## Results on density, electron mean free path at 300 K, volume per atom and density of states near the Fermi level for crystals of two elements

Listed below are the density, electron mean free path at 300 K, volume per atom and density of states near the Fermi level of 13 crystals of two elements. All values are calculated, with r2SCAN as the method and the unnamed code as the program.

| crystal | structure | density (g/cm³) | electron mean free path at 300 K (nm) | volume per atom (Å³) | DOS within 0.2 eV of the Fermi level (states/eV per atom) |
|---|---|---|---|---|---|
| Li3In2 | R-3m | 4.390 | 15 | 18.946 | 0.201 |
| Al2Au | antifluorite | 7.674 | 19 | 18.099 | 0.293 |
| AgAu3 | Pmm2 | 16.573 | 26 | 17.504 | 0.298 |
| NbH2 | fluorite | 6.707 | 7 | 7.833 | 0.318 |
| PtSn | NiAs type | 12.829 | 14 | 20.308 | 0.342 |
| ScSi2 | Cmcm | 3.328 | 8 | 16.819 | 0.351 |
| V3Mo5 | Im-3m | 8.961 | 15 | 14.652 | 0.520 |
| Ag2O | CdI2 type | 9.030 | 4 | 14.204 | 0.585 |
| Nb3Os | Pm-3n | 11.425 | 5 | 17.040 | 0.610 |
| LaTe | NiAs type | 6.311 | 7 | 35.059 | 0.697 |
| Nb2Pd | P4/nmm | 9.512 | 6 | 17.006 | 0.787 |
| Nb3Pd | Cmmm | 9.356 | 5 | 17.089 | 0.803 |
| TiAl | NiAs type | 3.745 | 3 | 16.593 | 1.064 |

Where the electron mean free path at 300 K is longer, the density of states near the Fermi level is usually lower. The comparison of V3Mo5 with NbH2 runs against this tendency. Although the electron mean free path at 300 K of V3Mo5 is longer, at 15 nm compared with 7 nm, its density of states near the Fermi level of 0.520 states/eV per atom is higher than the 0.318 states/eV per atom of NbH2. The longest electron mean free path at 300 K in the table belongs to AgAu3 (26 nm), the shortest to TiAl (3 nm). A distinction can be drawn between the 4 crystals that contain niobium, with a mean electron mean free path at 300 K of 6 nm, and the rest, with 12 nm.